Shear modulus, Debye temperature, lattice parameter c and density of crystals of space group Cmcm

The following table holds 8 crystals of space group Cmcm. For each of them the shear modulus, Debye temperature, lattice parameter c and density were calculated with PET-OMat-S+D3(BJ), and the program used was UPET.

\begin{tabular}{lrrrr}
\hline
crystal & shear modulus (GPa) & elastic Debye temperature (K) & c (Å) & density (g/cm³) \\
\hline
CrAsO4 & 64.54 & 548 & 6.25 & 4.609 \\
NbCrO4 & 56.33 & 499 & 6.12 & 4.488 \\
BaSe3 & 7.51 & 132 & 5.99 & 4.702 \\
SrBiIO2 & 25.19 & 227 & 5.79 & 6.650 \\
SrBiBrO2 & 29.75 & 256 & 5.69 & 6.458 \\
SrBiClO2 & 20.62 & 226 & 5.63 & 6.040 \\
MgVO3 & 31.31 & 457 & 5.27 & 2.873 \\
YScInN3 & 110.84 & 593 & 4.70 & 6.269 \\
\hline
\end{tabular}

If we rank the crystals by Debye temperature and then by shear modulus, the two rankings agree completely. Along SrBiClO2 226 K, SrBiBrO2 256 K, SrBiIO2 227 K, where a single element moves down its group, the Debye temperature changes direction on the way.